Calculated density, formation energy and band gap for crystals that contain aluminium

The density, formation energy and band gap given below were computed for 7 crystals that contain aluminium at the LDA level, with CP2K 2026.2 used for all runs.

```
crystal,structure,density (g/cm³),formation energy (eV/atom),band gap (eV)
Al2In2SbN3,P3m1,5.80,-0.676,0.00
TiAl2,P-3m1,3.58,-0.166,0.00
Al4Sb3As,Pm-3m,5.29,-0.017,0.00
Sc6AlN7,R-3m,4.47,-2.273,0.00
AlInAsP,Pmm2,4.38,-0.375,1.05
Al6AsP5,Pmm2,2.66,-0.611,1.25
Al2In2AsP3,P3m1,4.08,-0.370,1.29
```

The values of formation energy show no clear dependence on density here. Of all entries, Al4Sb3As has the highest formation energy, at -0.017 eV/atom, while Sc6AlN7 has the lowest formation energy, at -2.273 eV/atom.

As LDA typically underestimates volumes slightly, the calculated densities are expected to be slightly too high. Whether each of these crystals can be made is not settled by calculations like these, and some exist only on paper.